The table below lists the maximum zone-centre phonon frequency without LO shift, volume per atom, minimum optical phonon frequency and formation energy of 7 crystals of space group R3, as calculated with SevenNet-l3i5 in SevenNet.

| crystal | max. phonon at Γ, no LO shift (cm⁻¹) | volume per atom (Å³) | min. optical phonon at Γ (cm⁻¹) | formation energy (eV/atom) |
|---|---|---|---|---|
| Sc3Al4GaO12 | 719.8 | 9.90 | 156 | -3.01 |
| YAlGa2O6 | 639.1 | 10.84 | 152 | -2.48 |
| KTa2HO6 | 1191.3 | 14.84 | -1476 | -2.24 |
| Lu2GaInO6 | 603.8 | 12.60 | 115 | -2.63 |
| TiIn3O6 | 469.8 | 12.79 | 103 | -1.86 |
| Mg2TiGeO6 | 676.2 | 10.33 | 178 | -2.52 |
| Li2NbBiO6 | 686.7 | 12.39 | 107 | -1.80 |

On the whole, the formation energy is lower where the minimum optical phonon frequency is higher, though the tendency is not without exceptions. An exception is Li2NbBiO6: its minimum optical phonon frequency is higher than that of KTa2HO6 (107 cm⁻¹ against -1476 cm⁻¹), yet its formation energy is higher (-1.80 eV/atom against -2.24 eV/atom). Dividing the table into the 3 crystals that contain gallium and those that do not gives mean formation energy values of -2.71 eV/atom and -2.10 eV/atom respectively.

Frequencies listed with a minus sign are imaginary frequencies. Where one appears, the structure is not stable in the form given.